For 6 films that contain zinc, PBE+D3(BJ) calculations in GPAW 26.7.0 yield the ionisation energy and band gap shown in the table. Before these runs, LDA relaxes each crystal structure.

| crystal | crystal structure | film | ionisation energy (eV) | band gap (eV) |
|---|---|---|---|---|
| ZnSnP2(110) | I-42d | 7.9 Å | 5.118 | 0.65 |
| MgZn2TeS2(010) | – | 12 Å, Te at the surface | 4.513 | 1.27 |
| ZnCdHgS3(010) | Imm2 | 7.9 Å | 5.713 | 1.40 |
| ZnCdSe2(11-20) | R3m | 8.1 Å | 5.650 | 1.69 |
| MgZn2SeS2(010) | – | 12 Å, Se at the surface | 5.612 | 2.31 |
| MgZn2S3(010) | – | 12 Å, S at the surface | 5.991 | 2.74 |

- In general, where the ionisation energy is higher, the band gap is larger too.
- The trend fails for ZnCdHgS3(010) against MgZn2SeS2(010): ZnCdHgS3(010) leads in ionisation energy (5.713 eV against 5.612 eV), but its band gap is smaller (1.40 eV against 2.31 eV).
- MgZn2S3(010) tops the table in band gap with 2.74 eV. ZnSnP2(110) sits at the bottom with 0.65 eV.
- The mean band gap is 2.11 eV over the 3 crystals that contain magnesium and 1.25 eV over the others.